# Point defects in crystals that contain nitrogen, with calculated maximum atomic spin moment and maximum gap near the Fermi level

For 6 point defects in crystals that contain nitrogen, the maximum atomic spin moment and maximum gap near the Fermi level given here were computed at the MS2 level using GPAW. The geometries were taken from an earlier relaxation performed with PBEsol.

```
crystal,crystal structure,defect,max. spin moment of an atom (μB),max. gap near the Fermi level (eV)
Ga5InN6,R3,"Ni-doped, cell of 24 atoms",1.811,0.7
AlGa2N3,Cm,"Ga vacancy (site 4 of 4), cell of 23 atoms",0.258,0.9
GaAlN2,C222,"N interstitial, −1.5% biaxial strain in the (110) plane, cell of 33 atoms",0.166,1.1
Ge3N4,Fd-3m,16.7% In,0.079,1.4
Si3Ge3N8,P-6,"C-doped, cell of 28 atoms",0.246,1.4
Al2GaInN4,Pm,"N vacancy (site 3 of 4), cell of 31 atoms",0.141,2.3
```

The maximum atomic spin moment is largest for Ni-doped Ga5InN6 and smallest for Ge3N4 with 16.7% In, with values of 1.811 μB and 0.079 μB respectively. The maximum gaps near the Fermi level and maximum atomic spin moments broadly run against each other: where the maximum gap near the Fermi level is larger, the maximum atomic spin moment is mostly smaller. C-doped Si3Ge3N8 and the N interstitial in GaAlN2 run counter to this tendency. C-doped Si3Ge3N8 has the larger maximum gap near the Fermi level of the two, 1.4 eV against 1.1 eV, but a larger maximum atomic spin moment, 0.246 μB against 0.166 μB.